Computed maximum atomic spin moment and density of states near the Fermi level of point defects in crystals that contain vanadium

Below are 15 point defects in crystals that contain vanadium with their maximum atomic spin moment and density of states near the Fermi level. The values were calculated with LDA, using SIESTA 5.4.2. The structures used here were relaxed beforehand with PBE+D3(BJ).

| crystal | crystal structure | defect | max. spin moment of an atom (μB) | DOS within 0.4 eV of the Fermi level (states/eV per atom) |
|---|---|---|---|---|
| V2TeSeS2 | P3m1 | 12.5% Sc | 0.804 | 0.777 |
| VSe2 | CdI2 type | Cu interstitial, cell of 25 atoms | 0.018 | 0.703 |
| VSbS4 | P-6m2 | Hg-doped, cell of 24 atoms | 0.045 | 0.674 |
| ZrVS4 | P-6m2 | As-doped, +1% biaxial strain in the (0001) plane, cell of 24 atoms | 0.419 | 0.648 |
| VWMo2S8 | Pmm2 | Mo vacancy (site 2 of 2), cell of 23 atoms | 0.002 | 0.605 |
| VWSe2S2 | P-6m2 | Sb-doped, cell of 24 atoms | 0.110 | 0.533 |
| VSnS4 | P2/m | Sb-doped, cell of 24 atoms | 0.666 | 0.530 |
| VWS4 | Amm2 | V-on-W antisite, −3% biaxial strain in the (10-10) plane, cell of 24 atoms | 0.074 | 0.503 |
| VMoSe2S2 | P3m1 | S vacancy (next to 3 Mo), cell of 23 atoms | 0.033 | 0.503 |
| VWTe2S2 | P-6m2 | 12.5% Sb | 0.004 | 0.486 |
| VMoTeS3 | P3m1 | Cr-doped, cell of 24 atoms | 0.001 | 0.463 |
| VMoSe3S | P3m1 | Se vacancy (site 3 of 3), cell of 23 atoms | 0.688 | 0.425 |
| VWSeS3 | P3m1 | Cr-doped, cell of 24 atoms | 0.035 | 0.355 |
| VWO4 | P-6m2 | N-doped, cell of 24 atoms | 0.521 | 0.298 |
| VMoS4 | P-6m2 | Fe-doped, cell of 24 atoms | 0.000 | 0.160 |

In this table the density of states near the Fermi level and the maximum atomic spin moment show no clear relation. V2TeSeS2 with 12.5% Sc has the highest density of states near the Fermi level in the table (0.777 states/eV per atom). The lowest density of states near the Fermi level belongs to Fe-doped VMoS4 (0.160 states/eV per atom).